The table below lists the band gap, surface energy and density of states near the Fermi level of 7 films that contain selenium, all calculated with LDA in CP2K 2026.2.

| crystal | crystal structure | film | band gap (eV) | surface energy (J/m²) | DOS within 0.2 eV of the Fermi level (states/eV per atom) |
|---|---|---|---|---|---|
| ScCoTeSe(11-20) | P3m1 | 5.5 Å | 0.0 | 1.0 | 1.0 |
| Cd2SeS(110) | P4/mmm | 8.3 Å | 0.0 | 0.5 | 0.2 |
| CuSe2(100) | Pnnm | 5.0 Å | 0.0 | 0.6 | 0.6 |
| Cu2GeSe3(010) | Imm2 | 11.7 Å | 0.0 | 0.5 | 0.1 |
| MnSe(001) | rock salt | 10.2 Å | 0.0 | 0.5 | 0.5 |
| NiTeSe(11-20) | P3m1 | 9.3 Å | 0.0 | 0.9 | 0.5 |
| GeSb2Te2Se2(10-11) | R-3m | 7.1 Å | 0.0 | 0.4 | 0.4 |

The highest surface energy belongs to ScCoTeSe(11-20) (1.0 J/m²), while GeSb2Te2Se2(10-11) has the lowest (0.4 J/m²). There is a general tendency in the table for a higher surface energy to go along with a higher density of states near the Fermi level. Compare Cu2GeSe3(010) and GeSb2Te2Se2(10-11): the surface energy is higher for Cu2GeSe3(010) (0.5 J/m², against 0.4 J/m²), while the density of states near the Fermi level is lower (0.1 states/eV per atom, against 0.4 states/eV per atom). The 3 crystals that contain tellurium have a mean surface energy of 0.8 J/m², while the rest average 0.5 J/m².